### A table of ionisation energy, maximum atomic spin moment and electron affinity for films that contain oxygen

In the following table, 6 films that contain oxygen are compared by their ionisation energy, maximum atomic spin moment and electron affinity, each value calculated with r2SCAN+rVV10 in the unnamed plane-wave code. Before these calculations, all structures were relaxed with r2SCAN.

| crystal | crystal structure | film | ionisation energy (eV) | max. spin moment of an atom (μB) | electron affinity (eV) |
|---|---|---|---|---|---|
| NbNiO4(001) | P2/c | 7.5 Å | 7.3 | 0.89 | 6.867 |
| CrIn2TeO8(010) | Cmmm | 10.3 Å | 6.7 | 1.90 | 6.633 |
| Ba2FeBiO6(110) | Fm-3m | 5.8 Å | 5.5 | 2.18 | 4.309 |
| NbVO4(110) | I4_1md | 4.7 Å | 5.6 | 1.45 | 4.785 |
| Mg4NiO5(100) | C2/m | 17.1 Å | 4.3 | 1.66 | 4.264 |
| TaCrO4(110) | I4_1md | 7.0 Å | 6.8 | 2.40 | 5.097 |

At one end of the range lies NbNiO4(001), with an electron affinity of 6.867 eV. At the other lies Mg4NiO5(100), with 4.264 eV. A tendency can be seen for the ionisation energy to be higher in crystals whose electron affinity is larger. Compared with TaCrO4(110), CrIn2TeO8(010) has the larger electron affinity (6.633 eV against 5.097 eV). Even so, its ionisation energy is lower: 6.7 eV against 6.8 eV.